The following table contains calculated maximum zone-centre phonon frequency without LO shift and density of states near the Fermi level for 11 crystals that contain oxygen. The calculations were done with PBE in VASP 6.6.1.

| crystal | structure | max. phonon at Γ, no LO shift (cm⁻¹) | DOS within 0.2 eV of the Fermi level (states/eV per atom) |
|---|---|---|---|
| CuO | wurtzite | 479 | 1.22 |
| PtIrO4 | Cmmm | 721 | 0.70 |
| In2O | Pn-3m | 259 | 0.55 |
| PdAs2O6 | P-31m | 642 | 0.46 |
| TaInO2 | P-6m2 | 547 | 0.35 |
| ZnSnO2 | P4/mmm | 159 | 0.22 |
| In2TeO2 | I4/mmm | 517 | 0.22 |
| ReMoO6 | P4mm | 915 | 0.18 |
| In2CO | P-6m2 | 440 | 0.14 |
| Rb2Sn2O5 | P4/mmm | 652 | 0.11 |
| Ga2CO | P-6m2 | 500 | 0.10 |

The maximum zone-centre phonon frequency without LO shift and the density of states near the Fermi level do not appear to be related in any clear way here.